In the table that follows, 13 crystals of space group Pmn2_1 that contain selenium are listed together with their volume per atom and band gap, as calculated with PBE in VASP 6.6.1.

| crystal | volume per atom (Å³) | band gap (eV) |
|---|---|---|
| Co2SeC | 12.035 | 0.0 |
| CdSeO4 | 14.492 | 2.0 |
| CuSeS | 18.340 | 0.0 |
| MoTeSe | 21.761 | 0.0 |
| Zn2SeS | 21.828 | 1.4 |
| InCuSe2 | 25.619 | 0.0 |
| ZnCdSe2 | 26.610 | 0.7 |
| CdPbSe2 | 29.226 | 0.9 |
| NbVSe5 | 29.517 | 0.0 |
| HgCdSe2 | 30.368 | 0.0 |
| In2TeSe | 31.647 | 0.6 |
| TaVSe5 | 34.899 | 0.5 |
| TaNbSe5 | 37.059 | 0.7 |

The largest volume per atom in the table is found for TaNbSe5 (37.059 Å³), and the smallest volume per atom for Co2SeC (12.035 Å³). When the entries are compared, no systematic connection is found between the band gap and the volume per atom.